Fermi velocity and density of states near the Fermi level for a set of crystals of two elements

Each row is one of 9 crystals of two elements. The columns give the Fermi velocity and density of states near the Fermi level. These are calculated values, obtained with WC in GPAW. Structure relaxation was done with PBEsol prior to the calculations listed here.

```
crystal             mean Fermi velocity (×10⁵ m/s)  DOS within 0.2 eV of the Fermi level (states/eV per atom)
InPb2 (I4/mmm)                                11.9                                                        0.5
ZrN (rock salt)                               10.5                                                        0.3
SnSe (CsCl type)                               7.6                                                        0.5
Sr2N (R-3m)                                    4.6                                                        0.3
VZn3 (Cu3Au type)                              3.7                                                        0.5
CoNi (R-3m)                                    3.5                                                        1.1
CoPt3 (Cu3Au type)                             3.3                                                        1.4
TiRh (WC type)                                 2.7                                                        1.5
ZrAs (wurtzite)                                1.7                                                        1.7
```

Crystals with a higher Fermi velocity mostly have a lower density of states near the Fermi level. There are exceptions. The trend does not hold for InPb2 and Sr2N. Fermi velocity: 11.9 ×10⁵ m/s for InPb2, 4.6 ×10⁵ m/s for Sr2N. Density of states near the Fermi level: 0.5 states/eV per atom for InPb2, 0.3 states/eV per atom for Sr2N. So InPb2 has the higher Fermi velocity, but its density of states near the Fermi level is higher.